**Calculated minimum direct gap, elastic constant C12 and effective hole mass of crystals of three elements**

Using SIESTA with vdW-DF-cx, we calculated the minimum direct gap, elastic constant C12 and effective hole mass of 15 crystals of three elements. Here are the numbers.

```
crystal     structure  minimum direct gap (eV)  C12 (GPa)  hole mass (mₑ)
Cu3AgO2          R-3m                     0.70       82.5            0.54
ScPdAs   half-Heusler                     0.71       94.7            0.19
MgHgS2            R3m                     0.84       51.0            0.27
SrMgGe   half-Heusler                     0.92       12.5            1.84
GaInS2         P6_3mc                     0.96       26.9            0.28
HfNiSi   half-Heusler                     1.14      104.1            0.72
ScPdP    half-Heusler                     1.15      113.2            0.23
CaZnTe2          R-3m                     1.25       41.4            0.36
CaMgGe   half-Heusler                     1.37       14.7            1.02
Cu2CN2         I4/mmm                     1.39      133.3            0.81
NaLi2As       Heusler                     1.50       17.2            0.28
GePbO2           P4mm                     1.55       84.3            1.21
HfPtSi   half-Heusler                     2.11      146.8            0.45
NaLi2P        Heusler                     2.20       21.5            0.37
CaAl2S4        spinel                     2.62       71.3            1.84
```

Looking at the elastic constant C12, HfPtSi comes out on top with 146.8 GPa, and SrMgGe comes last with 12.5 GPa. Comparing the effective hole mass with the elastic constant C12 across the table shows no clear pattern.